Results for crystals that contain oxygen: band gap and formation energy

Listed below are the band gap and formation energy of 10 crystals that contain oxygen. The numbers come from calculations with PBE as the method and GPAW 26.7.0 as the code.

| crystal | structure | band gap (eV) | formation energy (eV/atom) |
|---|---|---|---|
| BaSrPb2O6 | P4/mmm | 0.000 | -1.6261 |
| Fe3NiO4 | Pm-3m | 0.000 | -0.7425 |
| Mg2VInO6 | Cc | 2.168 | -2.1810 |
| Ba2MnCrO6 | P4/mmm | 0.000 | -2.1759 |
| Ge3SnBi4O14 | R-3m | 2.359 | -1.4116 |
| K4TaBiSb2O12 | I4/mmm | 0.000 | -1.6592 |
| TiSiSn2O8 | C2/m | 1.692 | -2.1226 |
| GePbO4 | I4_1md | 0.000 | -1.1268 |
| SrPbO3 | P3m1 | 0.000 | -1.5260 |
| Na4TeO5 | P-1 | 1.974 | -1.5370 |

For this set of crystals, knowing the band gap says little about the formation energy. No crystal here exceeds Fe3NiO4 in formation energy, which reaches -0.7425 eV/atom, and none falls below Mg2VInO6, which comes to -2.1810 eV/atom.

With PBE, calculated band gaps tend to come out smaller than the measured values.